Table of Debye temperature, formation energy and bulk modulus for crystals of space group P-3m1

The table below lists the Debye temperature, formation energy and bulk modulus of 9 crystals of space group P-3m1, all of which I calculated with SevenNet-l3i5 in SevenNet 0.13.0. I cannot tell from these calculations whether every one of these crystals can be made. Some are known only on paper.

| crystal | elastic Debye temperature (K) | formation energy (eV/atom) | bulk modulus (GPa) |
|---|---|---|---|
| ZrWMo2N4 | 474.96 | -0.5649 | 393.75 |
| HfMo2C3 | 527.35 | -0.3121 | 317.05 |
| HfV2C3 | 657.61 | -0.6066 | 288.74 |
| Al2GaInO6 | 613.69 | -2.3165 | 190.85 |
| ScGa2InO6 | 534.02 | -2.2029 | 171.42 |
| Sc2GaInO6 | 424.78 | -2.4541 | 153.07 |
| Ti3Ni2 | 279.83 | -0.1787 | 105.30 |
| CdCu2SnO4 | 265.44 | -0.7876 | 93.89 |
| ScGa2InS6 | 287.80 | -0.7997 | 74.44 |

I find the highest bulk modulus for ZrWMo2N4 and the lowest for ScGa2InS6, at 393.75 GPa and 74.44 GPa respectively. Where one crystal has a higher bulk modulus than another, its Debye temperature is usually higher too. The tendency does not hold for ZrWMo2N4 and Al2GaInO6: with 393.75 GPa the bulk modulus of ZrWMo2N4 is higher than the 190.85 GPa of Al2GaInO6, while the Debye temperature of ZrWMo2N4, 474.96 K, is lower than that of Al2GaInO6, 613.69 K.